**Computed mean nearest-neighbour distance and formation energy for a set of crystals of two elements**

For 6 crystals of two elements, the table reports mean nearest-neighbour distance and formation energy as obtained from calculations with r2SCAN. These calculations were carried out in the unnamed code. The mean atomic mass requires no calculation beyond the formula of each crystal.

| crystal | structure | mean atomic mass (u) | mean nearest-neighbour distance (Å) | formation energy (eV/atom) |
|---|---|---|---|---|
| Ca3Pb | Cu3Au type | 81.9 | 3.56 | -0.487 |
| Na9Pb4 | Cmcm | 79.7 | 3.20 | -0.244 |
| SrRh2 | cubic Laves | 97.8 | 2.88 | -0.277 |
| Mg3As2 | Pn-3m | 44.6 | 2.67 | -0.619 |
| CoGe2 | fluorite | 68.1 | 2.43 | -0.018 |
| NiF2 | P4_2/mnm | 32.2 | 1.99 | -2.256 |

Where the mean nearest-neighbour distance is larger, the mean atomic mass is usually higher as well. A counterexample is found in Ca3Pb and SrRh2. With 3.56 Å against 2.88 Å, Ca3Pb has the larger mean nearest-neighbour distance. With 81.9 u against 97.8 u, its mean atomic mass is still lower than that of SrRh2. The mean nearest-neighbour distance ranges from 1.99 Å for NiF2 to 3.56 Å for Ca3Pb.